For 9 crystals that contain caesium, the table gives the band gap, effective electron mass and mean nearest-neighbour distance as calculated with optB88-vdW using CP2K. The mean atomic mass is not a calculated result but follows from the formula.

| crystal | mean atomic mass (u) | band gap (eV) | electron mass (mₑ) | mean nearest-neighbour distance (Å) |
|---|---|---|---|---|
| CsHgF3 (cubic perovskite) | 78 | 0.68 | 0.33 | 2.51 |
| CsLi3F4 (Pm-3m) | 29 | 3.53 | 0.62 | 2.59 |
| CsAlTeSe (Fmmm) | 92 | 2.10 | 0.42 | 2.78 |
| Cs2LiYCl6 (Fm-3m) | 57 | 4.88 | 1.45 | 2.82 |
| Cs2NaYCl6 (Fm-3m) | 59 | 5.09 | 2.08 | 2.86 |
| Cs2SnBr4Cl2 (I4/mmm) | 86 | 1.01 | 0.37 | 2.87 |
| Cs3LiF4 (Pm-3m) | 60 | 4.20 | 0.55 | 2.93 |
| CsCl (CsCl type) | 84 | 5.19 | 0.34 | 3.58 |
| CsBr (CsCl type) | 106 | 4.40 | 0.30 | 3.74 |

Of the crystals listed, Cs2NaYCl6 has the largest effective electron mass, at 2.08 mₑ, and CsBr the smallest, at 0.30 mₑ. A larger effective electron mass mostly goes with a lower mean atomic mass.

One exception is CsAlTeSe. It has a larger effective electron mass than CsHgF3, 0.42 mₑ against 0.33 mₑ, but a higher mean atomic mass, 92 u against 78 u. A further exception: Cs2NaYCl6 has a larger effective electron mass than CsLi3F4 (2.08 mₑ against 0.62 mₑ), while the mean atomic mass of Cs2NaYCl6 (59 u) is higher than that of CsLi3F4 (29 u).

These calculations say nothing about whether every crystal listed can be made, and some are known only on paper.